The table below gives the calculated density of states near the Fermi level, mean nearest-neighbour distance, work function and surface energy of 9 films with (100) faces, obtained with r2SCAN in VASP.

| crystal | crystal structure | film | DOS within 0.2 eV of the Fermi level (states/eV per atom) | mean nearest-neighbour distance (Å) | work function (eV) | surface energy (J/m²) |
|---|---|---|---|---|---|---|
| Cu2GeSe3(100) | Imm2 | 7.9 Å | 0.110 | 2.3527 | 5.11 | 0.3 |
| Pt2SiGe(100) | Pmn2_1 | 5.4 Å | 0.446 | 2.4083 | 4.87 | 1.4 |
| Ti5MoN6(100) | C2/m | 8.9 Å | 0.476 | 2.0454 | 3.22 | 2.8 |
| Ti2SiGe(100) | Pmn2_1 | 7.3 Å | 0.602 | 2.4891 | 3.94 | 1.7 |
| TiWSi2(100) | Pmn2_1 | 6.0 Å | 0.612 | 2.4484 | 4.50 | 1.9 |
| PtIrGe2(100) | Pmn2_1 | 3.7 Å | 0.649 | 2.4662 | 4.94 | 1.1 |
| AlWMo(100) | I4mm | 8.1 Å | 0.740 | 2.6151 | 4.05 | 3.0 |
| Ti3Al2Ga(100) | C2/m | 12.6 Å | 0.981 | 2.7674 | 3.99 | 2.3 |
| TiW(100) | Cmmm | 11.0 Å | 1.203 | 2.6742 | 3.83 | 2.8 |

On the whole, the density of states near the Fermi level is higher where the mean nearest-neighbour distance is larger. The tendency does not hold for Cu2GeSe3(100) against Ti5MoN6(100): the mean nearest-neighbour distance is larger for Cu2GeSe3(100) (2.3527 Å against 2.0454 Å), whereas its density of states near the Fermi level is lower (0.110 states/eV per atom against 0.476 states/eV per atom). At the top end, Ti3Al2Ga(100) reaches a mean nearest-neighbour distance of 2.7674 Å, and at the bottom end Ti5MoN6(100) has 2.0454 Å.